I ran WC calculations in SIESTA 5.4.2 for 12 films that contain oxygen, and the table below gives the ionisation energy, electron affinity and band gap that came out of them. The geometries come from an earlier relaxation with PBE, not from these calculations.

| crystal | crystal structure | film | ionisation energy (eV) | electron affinity (eV) | band gap (eV) |
|---|---|---|---|---|---|
| In2WO6(001) | P4_2/mnm | 9.6 Å | 4.811 | 3.5 | 1.3 |
| MgZn2HgO4(11-20) | P3m1 | 8.4 Å | 5.274 | 4.4 | 0.8 |
| Sc2O3(10-11) | R-3c | 8.9 Å | 5.471 | 2.0 | 3.5 |
| MgZnO2(11-20) | P3m1 | 9.9 Å | 5.550 | 3.5 | 2.1 |
| VMnO4(100) | Pmn2_1 | 5.7 Å | 5.704 | 5.3 | 0.4 |
| HfO2(100) | P4_2/nmc | 14.4 Å | 5.739 | 2.0 | 3.7 |
| TiO2(001) | Pnma | 18.1 Å | 6.266 | 3.9 | 2.4 |
| NaNbO3(10-11) | R-3 | 17.9 Å | 6.334 | 2.6 | 3.8 |
| ZnSnO3(0001) | R-3 | 4.8 Å | 6.595 | 4.1 | 2.5 |
| LaNbSi2O8(100) | I-4m2 | 3.5 Å | 6.633 | 5.5 | 1.1 |
| LiNbO3(11-20) | R3c | 10.4 Å | 6.634 | 3.6 | 3.0 |
| ZrHfO4(010) | Cmmm | 13.8 Å | 7.279 | 3.9 | 3.4 |

No crystal in the table has a band gap above that of NaNbO3(10-11), which is 3.8 eV, or below that of VMnO4(100), which is 0.4 eV. The band gap and the electron affinity broadly run against each other here, so that a larger band gap usually comes with a smaller electron affinity. Not every pair fits, though. ZnSnO3(0001) has a band gap of 2.5 eV and In2WO6(001) one of 1.3 eV, so ZnSnO3(0001) is the one with the larger band gap, and still its electron affinity of 4.1 eV is larger than the 3.5 eV of In2WO6(001). ZrHfO4(010) and MgZnO2(11-20) go against it too, since ZrHfO4(010) has the larger band gap (3.4 eV against 2.1 eV) and yet its electron affinity is larger than that of MgZnO2(11-20) (3.9 eV against 3.5 eV).